**Crystals that contain titanium: degree of spin polarisation near the Fermi level and Fermi velocity**

For 6 crystals that contain titanium, the degree of spin polarisation near the Fermi level and Fermi velocity were calculated with r2SCAN using GPAW and are given below. Prior to these calculations, the structures were relaxed with PBEsol. The mean atomic mass listed in the table is obtained from the formula alone.

| crystal | structure | degree of spin polarisation (%) | mean atomic mass (u) | mean Fermi velocity (×10⁵ m/s) |
|---|---|---|---|---|
| TiIn | CsCl type | 4.16 | 81.34 | 2.8 |
| Ti2CoCu | P4mm | 33.92 | 54.55 | 2.5 |
| TiAu2 | I4/mmm | 45.61 | 147.27 | 3.2 |
| TiAl2Ru | Heusler | 74.94 | 50.73 | 2.7 |
| KTiPBr | R3m | 99.93 | 49.46 | 1.0 |
| KTiPI | R3m | 99.95 | 61.21 | 1.3 |

A higher mean atomic mass is in general accompanied by a higher Fermi velocity. An exception is formed by KTiPI and TiAl2Ru: KTiPI has the higher mean atomic mass (61.21 u against 50.73 u), yet its Fermi velocity is lower (1.3 ×10⁵ m/s against 2.7 ×10⁵ m/s). The Fermi velocity ranges from 1.0 ×10⁵ m/s for KTiPBr to 3.2 ×10⁵ m/s for TiAu2.